### Films with (010) faces: mean nearest-neighbour distance, surface energy and ionisation energy

Below you'll find 15 films with (010) faces with their mean nearest-neighbour distance, surface energy and ionisation energy. These are calculated values. The method was r2SCAN, run in VASP 6.6.1.

```
crystal,crystal structure,film,mean nearest-neighbour distance (Å),surface energy (J/m²),ionisation energy (eV)
CsGeBr2Cl(010),Cm,12.0 Å,2.688,0.1,6.0
Ge2BiSbTe5(010),Cm,12.1 Å,2.793,0.1,4.7
Ag2S(010),Cmcm,3.5 Å,2.391,0.2,6.1
HfTiS4(010),Cmmm,8.4 Å,2.359,0.2,6.6
KClO3(010),P2_1/m,11.2 Å,1.732,0.2,7.0
Cd2HgTe2S(010),Imm2,6.7 Å,2.664,0.3,5.4
PbTe(010),NiAs type,15.5 Å,3.151,0.3,4.9
PbSO3(010),P2_1/m,8.0 Å,1.728,0.5,6.2
GaIn2SbAs2(010),Cm,8.6 Å,2.548,0.5,5.0
Ga3In2As5(010),Cm,8.2 Å,2.477,0.6,5.2
Ga3Sb2As(010),Imm2,6.3 Å,2.535,0.6,5.0
Sc2HfGeO7(010),Cm,8.8 Å,1.876,1.3,7.0
MgZnO2(010),Pmc2_1,11.2 Å,1.928,1.4,5.2
InAlN2(010),Pna2_1,6.6 Å,1.894,1.9,5.7
OsP2(010),Pnnm,8.8 Å,2.245,2.0,5.4
```

Crystals with a higher ionisation energy mostly have a smaller mean nearest-neighbour distance. It is a tendency, not a strict rule. CsGeBr2Cl(010) and MgZnO2(010) go against this. CsGeBr2Cl(010) has the higher ionisation energy, 6.0 eV against 5.2 eV. Yet its mean nearest-neighbour distance is larger, 2.688 Å against 1.928 Å. Averaged over the 3 crystals that contain antimony, the ionisation energy is 4.9 eV. For the rest it is 5.9 eV.